We ran PBE calculations in VASP for 9 crystals that contain oxygen. The table shows the resulting band gap and effective hole mass.

| crystal | structure | band gap (eV) | hole mass (mₑ) |
|---|---|---|---|
| TaHO3 | R3c | 2.498 | 0.83 |
| Li16Sb2N8O | R-3 | 2.413 | 0.83 |
| HfSnO4 | P-42_1m | 2.371 | 1.77 |
| BaTi2O5 | C2/m | 1.872 | 3.71 |
| Bi2O3 | P-3m1 | 1.138 | 1.10 |
| RbHf2AlS5O | Amm2 | 1.062 | 0.88 |
| CaZn5O6 | P-4m2 | 0.970 | 1.71 |
| SrSnBi2O6 | R32 | 0.685 | 0.33 |
| ZrTa2GeO8 | P-4m2 | 0.635 | 1.47 |

Of all entries, TaHO3 has the largest band gap, 2.498 eV. ZrTa2GeO8 has the smallest one, 0.635 eV. We see no clear pattern between effective hole mass and band gap in this set.